**Computed maximum gap near the Fermi level and maximum atomic spin moment of point defects in crystals that contain oxygen**

Calculations with MS2 in VASP gave the maximum gap near the Fermi level and maximum atomic spin moment shown here. The table contains 8 point defects in crystals that contain oxygen. A prior relaxation with PBEsol provided the structures for these calculations.

\begin{tabular}{lrrrr}
\hline
crystal & crystal structure & defect & max. gap near the Fermi level (eV) & max. spin moment of an atom (μB) \\
\hline
CsPH2O4 & P2\_1/m & H vacancy (1-fold site), cell of 31 atoms & 4.668 & 0.5 \\
LuTaO4 & P2/c & Lu vacancy, cell of 23 atoms & 3.759 & 0.1 \\
LaB2ClO4 & P-1 & F-doped, cell of 32 atoms & 3.389 & 0.4 \\
TiO2 & rutile & 25\% In & 2.154 & 0.2 \\
Na4SnO3 & Cc & Na vacancy (site 4 of 4), cell of 31 atoms & 1.963 & 0.1 \\
MgZnO2 & P3m1 & Zn vacancy, cell of 35 atoms & 1.886 & 0.3 \\
ZnSb2O4 & P4\_2/mbc & Sn-doped, cell of 28 atoms & 1.414 & 0.3 \\
Mg2ZnCdO4 & P3m1 & Mg vacancy (site 2 of 2), cell of 31 atoms & 0.701 & 0.5 \\
\hline
\end{tabular}

Among these crystals, the maximum gap near the Fermi level is largest for the H vacancy in CsPH2O4 (4.668 eV). It is smallest for the Mg vacancy in Mg2ZnCdO4 (0.701 eV). These data show no clear dependence of the maximum atomic spin moment on the maximum gap near the Fermi level. Among the crystals, 3 contain zinc. Their mean maximum gap near the Fermi level is 1.334 eV, against 3.187 eV for the rest.